**Calculated work function and density of states near the Fermi level of films with (100) faces that contain aluminium**

Listed are 11 films with (100) faces that contain aluminium together with their work function and density of states near the Fermi level. The numbers come from calculations with PBE, run in CP2K. The geometries used here come from an earlier relaxation with PBEsol, not with the method that produced the tabulated values.

\begin{tabular}{lrrrr}
\hline
crystal & crystal structure & film & work function (eV) & DOS within 0.2 eV of the Fermi level (states/eV per atom) \\
\hline
AlCu4Ag2Sn(100) & – & 9 Å, Al at the surface & 4.7 & 0.37 \\
Ba3Al2Si2(100) & Immm & 10.6 Å & 3.0 & 0.86 \\
ZrHfAl6(100) & I4mm & 4.0 Å & 4.2 & 0.64 \\
Ti2Al3Ga3(100) & – & 8 Å, Al at the surface & 4.5 & 0.73 \\
Ta5Al6Ga9(100) & – & 10 Å, Al at the surface & 4.6 & 0.40 \\
Y5Mn5Al3Ga2(100) & – & 10 Å, Ga at the surface & 3.6 & 0.93 \\
AlGa2Bi3(100) & I-4m2 & 6.7 Å & 4.4 & 0.18 \\
AlCoAg(100) & I4mm & 4.3 Å & 3.9 & 1.45 \\
Al4CuRu(100) & I422 & 5.9 Å & 4.3 & 0.71 \\
ZrAl3(100) & I4/mmm & 10.0 Å & 4.4 & 0.43 \\
Ti2AlCo4Ag(100) & Cmmm & 12.1 Å & 4.1 & 0.61 \\
\hline
\end{tabular}

At 1.45 states/eV per atom, AlCoAg(100) tops the table in density of states near the Fermi level, while AlGa2Bi3(100) sits at the bottom with 0.18 states/eV per atom. The density of states near the Fermi level mostly runs against the work function. Crystals whose work function is larger generally show a lower density of states near the Fermi level. A case that breaks the pattern is Ti2Al3Ga3(100). Its work function of 4.5 eV is larger than the 4.1 eV of Ti2AlCo4Ag(100), and yet its density of states near the Fermi level, at 0.73 states/eV per atom, is higher than the 0.61 states/eV per atom of Ti2AlCo4Ag(100).